# A computational survey of volume per atom, minimum direct gap and density in crystals of space group R3m

Using VASP 6.6.1 at the rev-vdW-DF2 level, I obtained the volume per atom, minimum direct gap and density for 9 crystals of space group R3m, as tabulated below. Some of these crystals exist only on paper, and calculations like mine do not show whether all of them can be made.

| crystal | volume per atom (Å³) | minimum direct gap (eV) | density (g/cm³) |
|---|---|---|---|
| BAsN2 | 12.2 | 1.4 | 3.86 |
| KIO3 | 17.3 | 2.2 | 4.10 |
| NaGaSeS | 20.4 | 0.9 | 4.14 |
| SrSnS3 | 24.1 | 0.6 | 4.17 |
| Sc2TeSe2 | 25.4 | 1.0 | 4.90 |
| Ga2TeSe | 27.8 | 0.3 | 5.16 |
| Sc3BiTe4Se2 | 28.9 | 0.7 | 5.82 |
| SnPbTeSe | 30.8 | 0.2 | 7.18 |
| Mg3HgTe4 | 34.3 | 0.6 | 4.74 |

- As a rule, though not without exceptions, the crystals with a larger volume per atom are also those whose density is higher.
- An exception: Mg3HgTe4 has a larger volume per atom than Ga2TeSe (34.3 Å³ against 27.8 Å³), yet its density of 4.74 g/cm³ is lower than the 5.16 g/cm³ of Ga2TeSe.
- Density is the mean atomic mass divided by the volume per atom. With the mass in u and the volume in Å³, multiplying by 1.6605 gives the density in g/cm³.
- At the upper end of the density values lies SnPbTeSe with 7.18 g/cm³. At the lower end lies BAsN2 with 3.86 g/cm³.
- Among the crystals, 5 contain tellurium. Their mean density is 5.56 g/cm³, compared with 4.07 g/cm³ for the others.